# Crystals that contain tin: calculated mean nearest-neighbour distance, Drude plasma energy and density of states near the Fermi level

Calculated values of the mean nearest-neighbour distance, Drude plasma energy and density of states near the Fermi level are presented for 8 crystals that contain tin. The calculations were carried out with VASP 6.6.1 at the PBE+D3(BJ) level.

```
crystal,mean nearest-neighbour distance (Å),Drude plasma energy (eV),DOS within 0.2 eV of the Fermi level (states/eV per atom)
ReSnSe4 (P-6m2),2.6352,2.2,0.53
TaSnSe4 (P-6m2),2.6755,2.5,0.52
TaSnSe4 (P-3m1),2.6564,3.0,0.34
MoSnSe4 (P-6m2),2.6428,1.8,0.30
WSnSe2S2 (P-6m2),2.6087,4.2,0.30
WSnSe4 (P-6m2),2.6430,2.0,0.29
HfSnSe4 (P2/m),2.6870,1.8,0.22
PtSnSe4 (P-3m1),2.6306,1.6,0.17
```

A higher density of states near the Fermi level is, for the most part, accompanied by a higher Drude plasma energy. Comparing ReSnSe4 with WSnSe2S2 illustrates a departure from the trend. With a density of states near the Fermi level of 0.53 states/eV per atom against 0.30 states/eV per atom, ReSnSe4 might be expected to follow the pattern, yet its Drude plasma energy of 2.2 eV is lower than the 4.2 eV found for WSnSe2S2. WSnSe2S2 shows the highest Drude plasma energy of the set (4.2 eV). At the other end lies PtSnSe4, with 1.6 eV.